# Results for crystals of space group Pmm2 that contain silver: density of states near the Fermi level, mean nearest-neighbour distance and density

The table lists the density of states near the Fermi level, mean nearest-neighbour distance and density of 12 crystals of space group Pmm2 that contain silver, calculated with r2SCAN in VASP. Mean atomic masses come directly from the formulas, not from the calculations.

```
crystal      DOS within 0.2 eV of the Fermi level (states/eV per atom)  mean atomic mass (u)  mean nearest-neighbour distance (Å)  density (g/cm³)
AgPtW2                                                           0.465                 167.7                                2.734            17.71
AgAu2Sn                                                          0.269                 155.1                                2.920            13.61
AgPt2IrMo4                                                       0.621                 134.3                                2.740            14.60
Ag5PdSn2                                                         0.276                 110.4                                2.877            10.03
ZrAg5Sn2                                                         0.423                 108.5                                2.927             9.17
In4CuAg3                                                         0.324                 105.8                                2.817             8.62
Sc2TaNbAg4                                                       1.094                  99.4                                2.904             9.02
CuAgPdSn                                                         0.311                  99.1                                2.712            10.08
Cu2AgSn                                                          0.266                  88.4                                2.738             9.33
Ni3CuAg2Sn2                                                      0.492                  86.6                                2.607             9.73
AlCu3Ag4                                                         0.271                  81.1                                2.640             9.05
AlCuAg2                                                          0.302                  76.6                                2.713             8.37
```

Across the table the density ranges from 8.37 g/cm³ for AlCuAg2 to 17.71 g/cm³ for AgPtW2. Sorting by mean atomic mass roughly sorts by density too: a higher mean atomic mass mostly goes with a higher density. The tendency does not hold for In4CuAg3 and Ni3CuAg2Sn2. With a mean atomic mass of 105.8 u against 86.6 u, In4CuAg3 still has a density of 8.62 g/cm³, which is lower than the 9.73 g/cm³ of Ni3CuAg2Sn2. Although the atoms of In4CuAg3 are heavier on average than those of Ni3CuAg2Sn2, they take up more room: 20.4 Å³ against 14.8 Å³ per atom. Density is mean atomic mass over volume per atom, so the larger volume makes In4CuAg3 the less dense crystal. The same happens for ZrAg5Sn2 compared with CuAgPdSn. With 108.5 u against 99.1 u, ZrAg5Sn2 has the higher mean atomic mass of the two, while its density (9.17 g/cm³) is lower than that of CuAgPdSn (10.08 g/cm³). The lower density of ZrAg5Sn2 comes from the space its atoms occupy. Its volume per atom is 19.6 Å³, compared with 16.3 Å³ for CuAgPdSn, and this outweighs its heavier atoms. Among the 6 crystals that contain copper, the density averages 9.20 g/cm³. The other crystals average 12.36 g/cm³.